Using HSE06@PBE in GPAW, we calculate the band gap and ionisation energy for each of 10 films that contain tellurium. The table shows the values. Before these calculations, PBEsol relaxes all crystal structures.

| crystal | crystal structure | film | band gap (eV) | ionisation energy (eV) |
|---|---|---|---|---|
| GeTe2O6(010) | P2_1/c | 13.7 Å | 4.0 | 7.853 |
| Mg3TeSeS(11-20) | P3m1 | 6.4 Å | 3.1 | 6.127 |
| NaInTeSe(100) | C2/m | 4.0 Å | 2.9 | 6.267 |
| ZnCd2Te2S(11-20) | P3m1 | 4.3 Å | 2.9 | 6.029 |
| ZnCdTe2(11-20) | R3m | 4.4 Å | 2.9 | 5.842 |
| Zn2TeSe(11-20) | R3m | 8.3 Å | 2.6 | 5.936 |
| Be3Te2S(110) | – | 12 Å, S at the surface | 2.3 | 5.458 |
| GaAgTeSe(010) | Cc | 8.6 Å | 2.1 | 5.881 |
| Ge2TeS(11-20) | R3m | 8.0 Å | 1.2 | 4.989 |
| Ge4SnTe5(010) | Cm | 4.2 Å | 0.7 | 4.468 |

Sorting the rows by band gap shows that the ionisation energy mostly grows along with it, so a larger band gap tends to mean a higher ionisation energy. The tendency does not hold for ZnCdTe2(11-20) and Zn2TeSe(11-20). Although ZnCdTe2(11-20) has the larger band gap of the two, 2.9 eV against 2.6 eV, its ionisation energy of 5.842 eV is lower than the 5.936 eV of Zn2TeSe(11-20). The ionisation energy ranges from 4.468 eV for Ge4SnTe5(010) to 7.853 eV for GeTe2O6(010).